## Computed outward shift of the neighbours and maximum gap near the Fermi level of selected point defects in crystals that contain zirconium

For 9 point defects in crystals that contain zirconium, the outward shift of the neighbours and maximum gap near the Fermi level were calculated with PBE, using Quantum ESPRESSO, and are listed in the table.

\begin{tabular}{lrrrr}
\hline
crystal & crystal structure & defect & mean outward shift of neighbours (Å) & max. gap near the Fermi level (eV) \\
\hline
Zr3PtS8 & R-3m & Pt-on-Zr antisite, cell of 24 atoms & -0.14 & 0.56 \\
ZrTiO4 & I-4m2 & Ti-on-Zr antisite, cell of 30 atoms & -0.10 & 2.31 \\
Zr3GeO8 & I-42m & Ge-on-Zr antisite (8-fold site), cell of 24 atoms & -0.05 & 1.77 \\
Ba3ZrSnO7 & I4mm & O vacancy (next to 1 Sn and 1 Zr), cell of 23 atoms & -0.03 & 0.82 \\
Zr2HfSiO8 & Cmm2 & Hf-on-Zr antisite (site 1 of 2), cell of 24 atoms & -0.01 & 2.60 \\
ZrO2 & Pbcn & O vacancy, cell of 23 atoms & 0.01 & 2.76 \\
BaZrO3 & P4/mmm & O vacancy (site 2 of 2), +1.5\% biaxial strain in the (001) plane, cell of 29 atoms & 0.03 & 2.78 \\
Sr5ZrTi4O15 & R-3m & Ti vacancy (site 2 of 2), cell of 24 atoms & 0.12 & 2.32 \\
Li2ZrMoO6 & R3 & Zr-on-Mo antisite, cell of 40 atoms & 0.15 & 2.71 \\
\hline
\end{tabular}

In most cases, a crystal whose maximum gap near the Fermi level is larger also has a larger outward shift of the neighbours. For the Ti-on-Zr antisite in ZrTiO4 and the O vacancy in Ba3ZrSnO7, the relation is reversed. The maximum gap near the Fermi level of the Ti-on-Zr antisite in ZrTiO4 is larger (2.31 eV against 0.82 eV), but its outward shift of the neighbours is smaller (-0.10 Å against -0.03 Å).

A further case is the O vacancy in ZrO2 compared with the Ti vacancy in Sr5ZrTi4O15. Although the O vacancy in ZrO2 has the larger maximum gap near the Fermi level (2.76 eV versus 2.32 eV), its outward shift of the neighbours is smaller, at 0.01 Å versus 0.12 Å. The crystals the O vacancy in ZrO2 and the Zr-on-Mo antisite in Li2ZrMoO6 have nearly the same maximum gap near the Fermi level (2.76 eV and 2.71 eV), but clearly different values of the outward shift of the neighbours: 0.01 Å and 0.15 Å. At 2.78 eV, the maximum gap near the Fermi level of the O vacancy in BaZrO3 is the largest in the set. At the other end is the Pt-on-Zr antisite in Zr3PtS8, with 0.56 eV.